In what follows, 6 crystals of four elements are compared by their elastic constant C44, elastic constant C33 and maximum zone-centre phonon frequency without LO shift, all calculated with rev-vdW-DF2 in Quantum ESPRESSO 7.5.

| crystal | structure | C44 (GPa) | C33 (GPa) | max. phonon at Γ, no LO shift (cm⁻¹) |
|---|---|---|---|---|
| WMoTe2Se2 | P-6m2 | 18.87 | 50 | 328.9 |
| WMo3Te6Se2 | P-6m2 | 18.57 | 52 | 310.4 |
| AlBCO | P3m1 | 15.48 | 57 | 990.9 |
| AlSnPS | P3m1 | 12.89 | 28 | 377.2 |
| AlSiPS | P3m1 | 8.95 | 33 | 516.3 |
| GaBAsN | P-6m2 | 6.42 | 25 | 911.0 |

The elastic constant C44 ranges from 6.42 GPa for GaBAsN to 18.87 GPa for WMoTe2Se2. In general, a higher elastic constant C44 goes together with a higher elastic constant C33, though not in every case. Against this tendency, WMoTe2Se2 has a higher elastic constant C44 than AlBCO (18.87 GPa against 15.48 GPa) but a lower elastic constant C33 (50 GPa against 57 GPa).